Crystals of space group R3m: elastic constant C11, Young's modulus and elastic constant C12

Data: elastic constant C11, Young's modulus and elastic constant C12 of 12 crystals of space group R3m, each value calculated in CP2K with PBE.

```
crystal     C11 (GPa)  Young's modulus (GPa)  C12 (GPa)
GaAuTe2         65.11                  32.48      46.10
CdPbTeSe        66.55                  49.21      31.83
AlGaBi2         68.75                  53.10      22.82
AlIn3Sb2P2      78.86                  60.00      33.51
In2AsP          95.10                  70.16      36.12
ScAgS2          99.80                  61.70      39.36
InBP2          112.48                 108.09      49.42
AlBSb2         112.98                 102.12      28.94
SiGe9          123.92                 107.90      30.07
Ga2AsP         136.86                 112.73      37.21
Al2AsP         140.97                 110.92      44.62
YGaN2          176.11                  81.48      77.64
```

In the table, Ga2AsP has the highest Young's modulus, at 112.73 GPa, and GaAuTe2 has the lowest Young's modulus, at 32.48 GPa. The elastic constant C11 and the Young's modulus tend to rise together.

Compare YGaN2 with InBP2: the elastic constant C11 is 176.11 GPa and 112.48 GPa, so YGaN2 has the higher elastic constant C11. The Young's modulus of YGaN2 (81.48 GPa) is nevertheless lower than that of InBP2 (108.09 GPa). The 3 crystals that contain arsenic have a mean Young's modulus of 97.94 GPa. The others have a mean of 72.90 GPa. Series with one element going down a group: Al2AsP 110.92 GPa, Ga2AsP 112.73 GPa, In2AsP 70.16 GPa. The Young's modulus changes direction along it.